For 7 crystals of space group I4/mmm, the table gives the elastic constant C11, elastic constant C44, volume per atom and elastic constant C33 calculated with PET-MAD-S 1.6 in UPET.

\begin{tabular}{lrrrr}
\hline
crystal & C11 (GPa) & C44 (GPa) & volume per atom (Å³) & C33 (GPa) \\
\hline
K2MgCl2F2 & 47 & 8 & 23.274 & 82.1 \\
ZnPb2TeSe2 & 74 & 6 & 27.699 & 93.2 \\
V2Al & 214 & 84 & 14.068 & 207.4 \\
HfAuGe & 206 & 30 & 18.036 & 215.7 \\
Hf5C2N3 & 420 & 132 & 11.980 & 511.6 \\
ZrTi4N5 & 428 & 113 & 10.162 & 511.9 \\
Nb2V3C5 & 443 & 109 & 10.056 & 564.0 \\
\hline
\end{tabular}

Volume per atom ranges from 10.056 Å³ for Nb2V3C5 to 27.699 Å³ for ZnPb2TeSe2. As a rule, a larger volume per atom goes with a lower elastic constant C11 in this table, though not in every case. Against the tendency, ZnPb2TeSe2 has a larger volume per atom than K2MgCl2F2 (27.699 Å³ against 23.274 Å³) and still an elastic constant C11 that is higher, 74 GPa against 47 GPa.